# Mean nearest-neighbour distance and lattice parameter c in a set of crystals of space group R3m that contain selenium

The table gives the mean nearest-neighbour distance and lattice parameter c of 10 crystals of space group R3m that contain selenium, all of which I computed at the PBEsol+D3 level using GPAW.

```
crystal,mean nearest-neighbour distance (Å),c (Å)
BiSbTe2Se,2.97,28.66
BiSbTeSe2,2.89,28.02
BiAsTeSe2,2.79,27.51
InBiTeSe2,2.83,27.41
InSe,2.63,24.29
GaTlTeSe,2.64,24.09
Ga2TeSe,2.49,24.02
In2SeS,2.57,23.85
GaInSe2,2.54,23.83
Al2SeS,2.37,23.72
```

In general, the mean nearest-neighbour distance is larger where the lattice parameter c is larger, although the trend is not strict. Compare BiAsTeSe2 and InBiTeSe2. The lattice parameter c of BiAsTeSe2 is larger (27.51 Å against 27.41 Å), but its mean nearest-neighbour distance is smaller (2.79 Å against 2.83 Å), contrary to the tendency. I find a mean lattice parameter c of 27.90 Å for the 4 crystals that contain bismuth, and of 23.97 Å for all others. Some of these crystals exist only on paper, and calculations like mine do not show whether all of them can be made.